## Table of maximum shift of a host atom and maximum gap near the Fermi level for point defects in crystals that contain tungsten

Below are 6 point defects in crystals that contain tungsten. For each, the table gives maximum shift of a host atom and maximum gap near the Fermi level as calculated with PBEsol in Quantum ESPRESSO.

\begin{tabular}{lrrrr}
\hline
crystal & crystal structure & defect & max. shift of a host atom (Å) & max. gap near the Fermi level (eV) \\
\hline
WS2 & – & S-on-W antisite, sheet, cell of 36 atoms & 0.1 & 0.6 \\
WO3 & ReO3 type & Li interstitial, cell of 33 atoms & 0.0 & 0.7 \\
WTeSe & – & Te vacancy, sheet, cell of 35 atoms & 0.2 & 1.1 \\
WMoO6 & P2\_1 & Mo-on-W antisite (site 2 of 2), cell of 32 atoms & 0.1 & 1.6 \\
WMoPb2O8 & I-4 & O vacancy (next to 1 W), cell of 23 atoms & 0.7 & 1.6 \\
HfWO5 & Pmc2\_1 & Xe interstitial, cell of 29 atoms & 0.5 & 2.3 \\
\hline
\end{tabular}

For maximum gap near the Fermi level, the top value is 2.3 eV, for the Xe interstitial in HfWO5. The bottom value is 0.6 eV, for the S-on-W antisite in WS2. There is a tendency here. Crystals with a larger maximum gap near the Fermi level usually have a larger maximum shift of a host atom. The Mo-on-W antisite in WMoO6 goes against this: its maximum gap near the Fermi level is larger than that of the Te vacancy in WTeSe (1.6 eV against 1.1 eV), yet its maximum shift of a host atom is smaller (0.1 Å against 0.2 Å).